**Calculated minimum direct gap, mean nearest-neighbour distance, ionisation energy and electron affinity of films that contain hafnium**

We report calculated minimum direct gap, mean nearest-neighbour distance, ionisation energy and electron affinity for 10 films that contain hafnium. Calculations used PBEsol in Quantum ESPRESSO.

| crystal | crystal structure | film | minimum direct gap (eV) | mean nearest-neighbour distance (Å) | ionisation energy (eV) | electron affinity (eV) |
|---|---|---|---|---|---|---|
| HfTiO4(100) | P-42_1m | 4.7 Å | 3.722 | 1.86 | 7.80 | 4.109 |
| HfSnO4(100) | Cmmm | 10.2 Å | 1.217 | 2.02 | 7.29 | 6.159 |
| HfNbNO3(100) | P2_1 | 14.9 Å | 2.542 | 1.99 | 7.02 | 4.482 |
| ZrHfO4(100) | I-4m2 | 6.0 Å | 3.894 | 1.98 | 6.50 | 2.840 |
| Li2HfO3(010) | C2/c | 8.9 Å | 3.273 | 1.94 | 5.55 | 2.321 |
| SrHfO3(001) | Pnma | 5.7 Å | 3.285 | 2.06 | 5.32 | 2.038 |
| Hf2N2O(101) | I4/mmm | 3.7 Å | 3.394 | 1.98 | 5.26 | 2.322 |
| Hf2AgN3(11-20) | R-3m | 6.5 Å | 1.693 | 2.02 | 4.43 | 2.733 |
| HfO2(010) | P2_1/c | 7.8 Å | 1.845 | 2.01 | 3.74 | 1.896 |
| ZrHfC2(10-10) | R-3m | 3.8 Å | 0.491 | 2.16 | 3.63 | 3.248 |

The data show a general trend of mean nearest-neighbour distance falling with increasing minimum direct gap. Compared with HfO2(010), SrHfO3(001) has a larger minimum direct gap (3.285 eV against 1.845 eV), while its mean nearest-neighbour distance is larger (2.06 Å against 2.01 Å). The mean nearest-neighbour distance of ZrHfC2(10-10), 2.16 Å, is the maximum of the set. The minimum, 1.86 Å, belongs to HfTiO4(100).